**Calculated values of volume per atom and elastic constant C44 for crystals that contain aluminium**

Using SevenNet, we computed the volume per atom and elastic constant C44 of 13 crystals that contain aluminium at the SevenNet-0+D3(BJ) level. The results are listed in the table. The mean atomic mass is included for reference and is fixed by the formula, independent of the calculations.

<table>
<tr><th>crystal</th><th>volume per atom (Å³)</th><th>mean atomic mass (u)</th><th>C44 (GPa)</th></tr>
<tr><td>AlGa3In2N6 (P3m1)</td><td>12.66</td><td>45.8</td><td>63</td></tr>
<tr><td>ZnAl2SiAs4 (I-42m)</td><td>22.25</td><td>55.9</td><td>34</td></tr>
<tr><td>La2YAlO6 (R-3)</td><td>13.12</td><td>49.0</td><td>40</td></tr>
<tr><td>AlGaIn2O6 (R-3)</td><td>10.71</td><td>42.2</td><td>67</td></tr>
<tr><td>AlInCu2O4 (P-3m1)</td><td>11.83</td><td>41.6</td><td>14</td></tr>
<tr><td>Sc4AlN5 (R-3m)</td><td>10.54</td><td>27.7</td><td>122</td></tr>
<tr><td>GaAlAs2 (R3m)</td><td>22.82</td><td>61.6</td><td>27</td></tr>
<tr><td>AlInO3 (R3c)</td><td>10.33</td><td>38.0</td><td>79</td></tr>
<tr><td>Sc3AlO6 (R3)</td><td>10.86</td><td>25.8</td><td>92</td></tr>
<tr><td>CdAl2O4 (spinel)</td><td>10.65</td><td>32.9</td><td>90</td></tr>
<tr><td>Al2Ga2SbAs3 (R3m)</td><td>24.28</td><td>67.5</td><td>19</td></tr>
<tr><td>Al2SeS (R3m)</td><td>22.75</td><td>41.2</td><td>5</td></tr>
<tr><td>LaYAl2O6 (P-3m1)</td><td>12.68</td><td>37.8</td><td>108</td></tr>
</table>

The elastic constant C44 ranges from 5 GPa for Al2SeS to 122 GPa for Sc4AlN5. For the majority of entries, a crystal whose elastic constant C44 is higher than that of another has a lower mean atomic mass.

For ZnAl2SiAs4 and Al2SeS the trend is reversed: ZnAl2SiAs4 has the higher elastic constant C44 of the two (34 GPa against 5 GPa), while its mean atomic mass is higher (55.9 u against 41.2 u). Separating the 3 crystals that contain arsenic from the rest gives mean values of the elastic constant C44 of 27 GPa and 68 GPa, respectively.